**Crystals of three elements: longitudinal speed of sound and elastic constant C33**

The table below lists the longitudinal speed of sound and elastic constant C33 of 16 crystals of three elements, calculated with PET-OMat-S in UPET 0.3.1.

```
crystal            longitudinal speed of sound (km/s)  C33 (GPa)
ZrTi5N6 (P-3m1)                                   9.0     438.71
Sc2HfN3 (P-3m1)                                   7.6     422.75
MoSnO4 (I4_1md)                                   6.8     386.64
CoNiRu (P3m1)                                     5.9     372.18
Zr2Hf2N3 (R3m)                                    5.6     368.97
NiAgRu2 (R-3m)                                    5.3     308.95
Ni4HgGe (P-6m2)                                   4.2     284.22
Ti2CuRu (P4mm)                                    5.6     209.43
Ta2Al5Rh (P4/mmm)                                 5.4     199.10
AlCuAg (P3m1)                                     4.5     189.15
Mg3BeO4 (I-42m)                                   8.9     171.89
Al3CuAg (P3m1)                                    4.8     143.91
MgZn4S5 (R3m)                                     5.5     126.54
Sn5Te4S (I4/mmm)                                  3.3      98.99
ScInS2 (P6_3/mmc)                                 4.5      98.08
Al2GaAs3 (P-3m1)                                  4.7      96.50
```

The longitudinal speed of sound and the elastic constant C33 tend to rise together: a higher longitudinal speed of sound usually comes with a higher elastic constant C33. For MgZn4S5 (longitudinal speed of sound 5.5 km/s, elastic constant C33 126.54 GPa) and Ni4HgGe (longitudinal speed of sound 4.2 km/s, elastic constant C33 284.22 GPa), the tendency fails: the higher longitudinal speed of sound belongs to MgZn4S5, yet its elastic constant C33 is lower. Of all entries, Sn5Te4S has the lowest longitudinal speed of sound at 3.3 km/s, and ZrTi5N6 the highest at 9.0 km/s. The 3 crystals that contain nitrogen have a mean longitudinal speed of sound of 7.4 km/s, and the others one of 5.3 km/s.